## Crystals that contain oxygen: minimum optical phonon frequency, transverse speed of sound and bulk modulus

The table covers 15 crystals that contain oxygen. Their minimum optical phonon frequency, transverse speed of sound and bulk modulus were not measured but calculated, using rigid-ion Morse as implemented in LAMMPS. The mean atomic mass in the table was not a result of the calculations but followed from the formula.

| crystal | structure | min. optical phonon at Γ (cm⁻¹) | transverse speed of sound (km/s) | bulk modulus (GPa) | mean atomic mass (u) |
|---|---|---|---|---|---|
| TiSiO4 | C222_1 | 19.1 | 3.516 | 8 | 23.3 |
| Sr2MnO3 | C2/c | 36.4 | 2.249 | 63 | 46.4 |
| ZrTiGe4O12 | C2 | 108.7 | 3.747 | 111 | 34.5 |
| MgCo3O4 | Cm | 114.3 | 2.666 | 117 | 33.1 |
| Mg3ZnSi2O8 | Pmc2_1 | 48.2 | 3.875 | 123 | 23.0 |
| Li2CoGeO4 | P2/m | −103.8 | 3.768 | 134 | 26.2 |
| Li8GeO6 | R-3 | 162.6 | 3.715 | 143 | 14.9 |
| BaSnO3 | cubic perovskite | 140.4 | 3.581 | 154 | 60.8 |
| Mg2ZrTiO6 | R3 | 207.3 | 4.114 | 155 | 28.4 |
| MgGeO3 | R-3 | 201.8 | 4.340 | 188 | 29.0 |
| MgZnGe2O6 | R3 | 168.9 | 4.005 | 189 | 33.1 |
| BaSrGe2O6 | Fm-3m | 149.8 | 3.912 | 194 | 46.6 |
| TiSiO4 | I-4m2 | 249.5 | 4.839 | 224 | 23.3 |
| CrFe3O6 | R3 | 218.0 | 4.556 | 231 | 31.6 |
| Si3GeO8 | C2/m | 188.7 | 5.668 | 296 | 23.7 |

The transverse speed of sound ranged from 2.249 km/s for Sr2MnO3 to 5.668 km/s for Si3GeO8. Where the bulk modulus was higher, the transverse speed of sound was mostly higher too. Not every pair followed it. BaSnO3 had a higher bulk modulus than Mg3ZnSi2O8 (154 GPa against 123 GPa), but a transverse speed of sound of 3.581 km/s, which was lower than the 3.875 km/s of Mg3ZnSi2O8. The 4 crystals that contain silicon had a mean transverse speed of sound of 4.474 km/s, the others one of 3.696 km/s. In the phonon table, imaginary frequencies were written with a negative sign, and any such entry showed that the structure was unstable in this form.